Using UPET, I obtained the bulk modulus, density and elastic constant C44 of 17 crystals of space group P4/mmm at the PET-OMat-S level. These calculated values are listed in the table. Unlike the other columns, the mean atomic mass is not a result of the calculations but is fixed by the formula.

```
crystal      mean atomic mass (u)  bulk modulus (GPa)  density (g/cm³)  C44 (GPa)
Na4Ca2CS2                   27.58               28.53             1.98       15.5
Sc3AlCu2                    48.16               82.59             4.45       61.4
CrWO6                       41.48              141.20             4.99       57.5
Sc3InN4                     38.21              182.28             5.32      130.5
CsCu4As3                    76.48               37.22             6.03       19.9
Ba2VNiO6                    48.03              109.42             6.09       85.3
Zr2AsN                      67.84              162.44             6.78       58.3
CoNiB2                      34.81              288.22             7.42       60.0
Al6Co3PtRu2                 61.33              177.99             7.93      111.0
CsYHf2O6                    67.48              160.61             7.94       59.5
Fe5Co3Ni2                   57.34              161.13             8.32      114.2
VGaPb2O6                    63.11              152.50             8.60       83.6
Mn6FePtN2                   60.86               97.55             8.77       53.4
Zr2NiPt                    109.06              145.24            10.23       26.3
RuMo                        98.51              260.80            11.05      136.3
CuIr2                      149.33              210.51            16.04      147.6
MnFePt6                    160.16              194.25            17.71      102.4
```

I observe a general tendency for the bulk modulus to be higher in crystals whose elastic constant C44 is higher, with some exceptions. The trend breaks down for Fe5Co3Ni2 relative to CoNiB2. Its elastic constant C44 is higher, at 114.2 GPa against 60.0 GPa, but its bulk modulus is lower, at 161.13 GPa against 288.22 GPa. Although the elastic constant C44 is almost equal for CoNiB2 (60.0 GPa) and CsYHf2O6 (59.5 GPa), the bulk modulus is 288.22 GPa for the former and 160.61 GPa for the latter. Whether all of these crystals can be prepared is not addressed by calculations of this type, and several of them have so far been proposed only on paper.